Using VASP 6.6.1 with r2SCAN, we computed the Fermi velocity, degree of spin polarisation near the Fermi level and maximum atomic spin moment of 10 crystals of three elements. The results are listed in the table. The atomic positions and cell shapes came from an earlier relaxation with PBE. The mean atomic mass followed from the formula and was therefore not one of the calculated results.

| crystal | mean Fermi velocity (×10⁵ m/s) | mean atomic mass (u) | degree of spin polarisation (%) | max. spin moment of an atom (μB) |
|---|---|---|---|---|
| RuBC (P-6m2) | 5.196 | 41 | 29 | 1.3 |
| CrMoC2 (R-3m) | 3.862 | 43 | 24 | 2.3 |
| NbMnP2 (P-3m1) | 3.633 | 52 | 29 | 2.7 |
| NbMn2Al (Heusler) | 3.322 | 57 | 28 | 2.8 |
| Fe2TeSe (P-6m2) | 3.157 | 80 | 40 | 2.8 |
| FeCo2Ni (P3m1) | 3.915 | 58 | 59 | 2.8 |
| FeCoPt (P3m1) | 3.549 | 103 | 60 | 3.1 |
| Fe2NiRu (P4/mmm) | 2.475 | 68 | 49 | 3.2 |
| MnFeNi2 (P4/mmm) | 4.212 | 57 | 54 | 3.7 |
| MnNi2Au (Pmm2) | 3.223 | 92 | 59 | 3.9 |

At the top end, the Fermi velocity of RuBC was 5.196 ×10⁵ m/s. At the bottom end was Fe2NiRu, with a Fermi velocity of 2.475 ×10⁵ m/s. Crystals with a higher mean atomic mass tended to have a lower Fermi velocity.

FeCoPt and Fe2NiRu went against this. With 103 u, FeCoPt had a higher mean atomic mass than Fe2NiRu, which had 68 u. Even so, the Fermi velocity of FeCoPt, 3.549 ×10⁵ m/s, was higher than that of Fe2NiRu, 2.475 ×10⁵ m/s. A second departure from the tendency appeared for FeCo2Ni against NbMnP2. The higher mean atomic mass belonged to FeCo2Ni (58 u, compared with 52 u for NbMnP2), but the Fermi velocity we calculated for FeCo2Ni (3.915 ×10⁵ m/s) is higher than that for NbMnP2 (3.633 ×10⁵ m/s).